Here you will find calculated values of the density of states near the Fermi level and work function for 11 films that contain platinum. The calculations were done with PBE in SIESTA. The geometries were not relaxed with the method used for the values here, but with LDA.

| crystal | crystal structure | film | DOS within 0.2 eV of the Fermi level (states/eV per atom) | work function (eV) |
|---|---|---|---|---|
| Zr4ZnPt(100) | C2/m | 21.4 Å | 1.006 | 3.119 |
| FeCoNiPt(110) | P4mm | 7.3 Å | 0.994 | 4.649 |
| CuPt(10-11) | R-3m | 4.6 Å | 0.763 | 5.464 |
| Pt2TeSeS2(010) | Cm | 7.5 Å | 0.556 | 5.071 |
| PtW3Si3Ge2(100) | – | 12 Å, Pt at the surface | 0.545 | 4.225 |
| Zn3Al8Tl4Pt3(100) | – | 9 Å, Tl at the surface | 0.449 | 3.802 |
| Co3Pd2PtO6(100) | – | 13 Å, O at the surface | 0.447 | 5.130 |
| Al5Ni2Cu2Pt(11-20) | P3m1 | 7.9 Å | 0.389 | 4.382 |
| PdPtSi2(100) | Pmn2_1 | 7.1 Å | 0.367 | 4.674 |
| Zn3Al8Ga4Pt3(100) | – | 9 Å, Ga at the surface | 0.352 | 3.914 |
| NiPtSi2(110) | P4mm | 9.2 Å | 0.210 | 4.747 |

Comparing the density of states near the Fermi level with the work function across the table, no clear pattern appears. If the table is split into the 3 crystals that contain zinc and the rest, the mean work function is 3.612 eV for the first group and 4.793 eV for the second.